For 7 crystals of space group R-3m, we calculated the band gaps with LDA, using FLEUR. The results are collected in the following table. The atomic positions and cell shapes were relaxed with r2SCAN first. Unlike the other columns, the mean atomic mass is simply worked out from the formula.

```
crystal    mean atomic mass (u)  band gap (eV)
BaGeF6                     40.5           5.77
TiNbC2                     41.2           0.00
NaSbN2                     43.2           1.66
CsScSe2                    84.0           1.17
CsYSe2                     94.9           1.67
Ti2Co3Ir3                 106.1           0.00
CsLaSe2                   107.4           2.05
```

The band gap increases step by step through the series CsScSe2 1.17 eV, CsYSe2 1.67 eV, CsLaSe2 2.05 eV. Knowing the mean atomic mass of a crystal here does not tell you much about its band gap.